Computed densities of states near the Fermi level for crystals of space group R3m

For 7 crystals of space group R3m, the table reports the densities of states near the Fermi level as calculated with LDA in Quantum ESPRESSO 7.5. The calculations use crystal structures relaxed beforehand with another method, PBEsol. The formula of each crystal fixes its mean atomic mass, so this column is not a calculated result.

| crystal | DOS within 0.2 eV of the Fermi level (states/eV per atom) | mean atomic mass (u) |
|---|---|---|
| ZnSnTeSe | 0.26 | 97.67 |
| Al2Cu2Pt | 0.38 | 75.23 |
| AlFeAs2Se6 | 0.59 | 70.65 |
| Co2NiCu | 0.88 | 60.03 |
| AlFe3N4 | 0.70 | 31.32 |
| HfTaVC2 | 0.41 | 86.88 |
| ZnCdTeSe | 0.36 | 96.09 |

Of all entries, Co2NiCu has the highest density of states near the Fermi level (0.88 states/eV per atom) and ZnSnTeSe the lowest density of states near the Fermi level (0.26 states/eV per atom). A higher density of states near the Fermi level generally goes along with a lower mean atomic mass in this table, although the trend is not strict. Co2NiCu runs against this trend. Its density of states near the Fermi level is higher than that of AlFe3N4 (0.88 states/eV per atom against 0.70 states/eV per atom), yet its mean atomic mass is higher (60.03 u against 31.32 u). A mean density of states near the Fermi level of 0.40 states/eV per atom holds for the 3 crystals that contain selenium, against 0.59 states/eV per atom for the rest.